**Computed minimum direct gaps for crystals that contain sulfur**

For 17 crystals that contain sulfur I have computed the minimum direct gaps with LAK, using VASP. The results are collected in the table below. I did not relax the structures with the method used for the properties but beforehand, with LDA. Unlike the other columns, the mean atomic mass requires no calculation of the kind described here, since it is fixed by the formula.

| crystal | structure | mean atomic mass (u) | minimum direct gap (eV) |
|---|---|---|---|
| Na5LiS6 | Amm2 | 26 | 2.37 |
| IrSbS | Pmn2_1 | 115 | 1.46 |
| GaInS3 | Cm | 56 | 2.27 |
| Pb4Te2SeS | C2/m | 149 | 0.99 |
| CsNa5S6 | Amm2 | 37 | 2.22 |
| In2CdS4 | spinel | 67 | 2.72 |
| Ag2Bi2Se3S | Imm2 | 113 | 0.34 |
| K2PtS2 | Immm | 67 | 2.46 |
| Zn3Cd2Se2S3 | R3m | 68 | 2.14 |
| Ag3AuS2 | R32 | 97 | 2.04 |
| Zn5CdTe3S3 | P3m1 | 77 | 0.46 |
| Na2Bi2Se3S | Imm2 | 92 | 1.10 |
| KNa5S6 | Amm2 | 29 | 2.42 |
| Li7TaS6 | R3 | 30 | 1.85 |
| Sn4SeS7 | R3m | 65 | 1.51 |
| RbNa5S6 | Amm2 | 33 | 2.40 |
| Li2Bi2Se3S | Imm2 | 88 | 1.00 |

By and large, minimum direct gap and mean atomic mass run against each other in this table. Consider In2CdS4 and Li7TaS6. The minimum direct gap is 2.72 eV for In2CdS4 and 1.85 eV for Li7TaS6, so In2CdS4 has the larger minimum direct gap. Its mean atomic mass, however, is higher: 67 u, as against 30 u. I find another exception in IrSbS and Zn5CdTe3S3. With a minimum direct gap of 1.46 eV, IrSbS exceeds Zn5CdTe3S3 (0.46 eV), but the mean atomic mass of IrSbS, 115 u, is higher than the 77 u found for Zn5CdTe3S3. Of the crystals in the table, In2CdS4 has the largest minimum direct gap, 2.72 eV, and Ag2Bi2Se3S the smallest, 0.34 eV.